Computed mean nearest-neighbour distances for crystals that contain tantalum

For 11 crystals that contain tantalum, the mean nearest-neighbour distances given in the table were obtained from r2SCAN calculations performed with the unnamed code. The mean atomic mass requires no calculation, as it is fixed by the chemical formula.

| crystal | mean atomic mass (u) | mean nearest-neighbour distance (Å) |
|---|---|---|
| ScTa3Re2 (Imm2) | 160.0 | 2.7866 |
| Ta3Pd2 (I4/mmm) | 151.1 | 2.7431 |
| Ta2NbCo2Cu (I4/mmm) | 106.0 | 2.6562 |
| TiTaNb2 (P4mm) | 103.7 | 2.8359 |
| Ta2WMoN4 (Pmm2) | 87.2 | 2.1967 |
| TaMoN2 (P6_3/mmc) | 76.2 | 2.1930 |
| TaMoCN (P3m1) | 75.7 | 2.1911 |
| Ta3Nb4VC8 (Cm) | 66.3 | 2.2064 |
| Ta2O5 (Pmm2) | 63.1 | 1.9318 |
| Na2Ta2S3O3 (R3) | 55.2 | 2.1806 |
| TaNbO5 (C2/m) | 50.6 | 1.9269 |

A larger mean nearest-neighbour distance is mostly found in crystals whose mean atomic mass is also higher. For Ta3Pd2 and TiTaNb2 the tendency does not hold. With 151.1 u, the mean atomic mass of Ta3Pd2 is higher than the 103.7 u of TiTaNb2, yet its mean nearest-neighbour distance, 2.7431 Å, is smaller than 2.8359 Å. Of all entries, TiTaNb2 shows the largest mean nearest-neighbour distance, 2.8359 Å, and TaNbO5 the smallest, 1.9269 Å.